The table lists 15 sheets that contain gallium with their ionisation energy, band gap and electron affinity. I calculated all values with LDA in CP2K.

```
crystal            form  ionisation energy (eV)  band gap (eV)  electron affinity (eV)
GaBiTe2Se  single layer                    5.28           0.62                     4.7
Ga3As2N    single layer                    4.80           0.19                     4.6
GaIn2S3    single layer                    6.48           2.10                     4.4
GaTe           3 layers                    4.83           0.49                     4.3
GaP        single layer                    5.51           1.35                     4.2
GaGeTe     single layer                    5.14           1.06                     4.1
GaS            3 layers                    5.76           1.72                     4.0
GaIn5Te6   single layer                    5.61           1.62                     4.0
Ga5InTe6   single layer                    5.47           1.50                     4.0
Ga3P2N     single layer                    5.07           1.15                     3.9
Ga3Te2Se       2 layers                    5.16           1.26                     3.9
Al2GaSe2S  single layer                    6.00           2.11                     3.9
AlGa2Se2S  single layer                    6.00           2.21                     3.8
Ga3Se2S    single layer                    5.98           2.20                     3.8
Ga3SeS2    single layer                    5.88           2.17                     3.7
```

I find the largest electron affinity for GaBiTe2Se (4.7 eV) and the smallest for Ga3SeS2 (3.7 eV). As a rule, the band gap is smaller where the electron affinity is larger, with some exceptions. Compare GaIn2S3 with Ga3P2N: GaIn2S3 has the larger electron affinity (4.4 eV versus 3.9 eV), but a band gap (2.10 eV) that is larger than that of Ga3P2N (1.15 eV).